This table reports calculated density and volume per atom for 16 crystals that contain vanadium. The calculations were made with MACE-MPA-0 in MACE 0.3.16. The column of mean atomic masses is derived from the formulas alone.

| crystal | structure | density (g/cm³) | volume per atom (Å³) | mean atomic mass (u) |
|---|---|---|---|---|
| TaVCo6 | P-6m2 | 10.4 | 11.70 | 73.19 |
| Li3VO4 | Pmn2_1 | 2.5 | 11.16 | 16.97 |
| Nb3V3S8 | Pm | 4.5 | 18.27 | 49.14 |
| V3Cr | Fm-3m | 6.6 | 12.82 | 51.21 |
| Sc2TaVO8 | I-4 | 5.6 | 11.18 | 37.48 |
| K2VTlF6 | Fm-3m | 3.8 | 19.51 | 44.75 |
| RbVBr3 | P6_3/mmc | 3.8 | 32.78 | 75.22 |
| Zr6VTe2 | P-62m | 7.3 | 21.50 | 94.83 |
| Ti3VSi8 | Pmm2 | 4.2 | 13.91 | 34.94 |
| V2CN | P4/mmm | 6.0 | 8.80 | 31.98 |
| TiVO4 | I4_1md | 4.3 | 10.53 | 27.13 |
| TiVSi2Ge2 | C2 | 5.8 | 14.34 | 50.04 |
| TaVCo6 | Cmmm | 10.3 | 11.80 | 73.19 |
| Nd2VZnO6 | P4/mmm | 6.9 | 12.04 | 50.08 |
| VB2 | P6/mmm | 5.1 | 7.83 | 24.19 |
| TaVO5 | Pmn2_1 | 5.5 | 13.40 | 44.56 |

As a tendency, the mean atomic mass and the volume per atom rise together: the crystals whose mean atomic mass is higher are mostly those whose volume per atom is larger. Compared with K2VTlF6, TaVCo6 (P-6m2) has a higher mean atomic mass, 73.19 u against 44.75 u. Its volume per atom, however, is smaller: 11.70 Å³ for TaVCo6 (P-6m2) and 19.51 Å³ for K2VTlF6. TaVCo6 (Cmmm) and Nb3V3S8 also depart from the tendency. Although the mean atomic mass of TaVCo6 (Cmmm) is higher, at 73.19 u compared with 49.14 u for Nb3V3S8, its volume per atom (11.80 Å³) is smaller than that of Nb3V3S8 (18.27 Å³).